Calculated density of states near the Fermi level and maximum atomic spin moment for crystals of space group R-3m

Below you'll find 9 crystals of space group R-3m with their density of states near the Fermi level and maximum atomic spin moment. These are calculated values. The method was vdW-DF-C09, run in SIESTA 5.4.2. The geometries come from an earlier relaxation with PBEsol. That is not the method behind the values here.

```
crystal   DOS within 0.2 eV of the Fermi level (states/eV per atom)  max. spin moment of an atom (μB)
FeW3                                                          0.778                              2.10
RbKCr2O3                                                      0.754                              3.19
CoNi6Pd                                                       1.626                              1.85
CoCu                                                          1.032                              1.45
In2Fe3                                                        0.860                              2.01
MnW3                                                          0.814                              1.37
RbKMn2O3                                                      0.539                              3.66
FePd                                                          0.829                              2.88
InFe2O4                                                       0.536                              3.84
```

The maximum atomic spin moment of InFe2O4 is the largest here, 3.84 μB. The maximum atomic spin moment of MnW3 is the smallest, 1.37 μB. Crystals with a larger maximum atomic spin moment mostly have a lower density of states near the Fermi level. It is a tendency, not a strict rule. CoNi6Pd is one case that doesn't fit. Its maximum atomic spin moment of 1.85 μB is larger than the 1.37 μB of MnW3. Its density of states near the Fermi level of 1.626 states/eV per atom is higher than the 0.814 states/eV per atom of MnW3. Split the table by whether the crystals contain oxygen. The 3 that do average 3.56 μB in maximum atomic spin moment, the others 1.94 μB.